# Calculated formation energy, band gap and mean nearest-neighbour distance of crystals of space group P3

Calculations with PBEsol in VASP gave the formation energy, band gap and mean nearest-neighbour distance of 8 crystals of space group P3. These values are collected in the table.

| crystal | formation energy (eV/atom) | band gap (eV) | mean nearest-neighbour distance (Å) |
|---|---|---|---|
| HfSi2GeO8 | -2.67 | 4.555 | 1.6571 |
| Mg4Ta2O9 | -2.64 | 0.000 | 1.9467 |
| ZrSiGe2O8 | -2.33 | 4.340 | 1.7070 |
| Sc2AlGa3PN5 | -1.04 | 2.281 | 1.9934 |
| Ta3Nb3CN2 | -0.95 | 0.000 | 2.1515 |
| TaNbCN | -0.79 | 0.000 | 2.1009 |
| Pd6Si2Ge | -0.69 | 0.000 | 2.4670 |
| Hf3Ru3BiAs2 | -0.56 | 0.000 | 2.6043 |

In formation energy, Hf3Ru3BiAs2 leads the table with -0.56 eV/atom. HfSi2GeO8 comes last with -2.67 eV/atom. In most pairs of crystals, the one with the higher formation energy also has the larger mean nearest-neighbour distance.

ZrSiGe2O8 is an exception. Its formation energy is higher than that of Mg4Ta2O9, -2.33 eV/atom against -2.64 eV/atom. Yet its mean nearest-neighbour distance is smaller, 1.7070 Å against 1.9467 Å. Of the crystals listed, 3 contain oxygen. Their formation energy averages -2.55 eV/atom, against -0.81 eV/atom for the others.

Band gaps calculated with PBEsol are usually smaller than measured ones.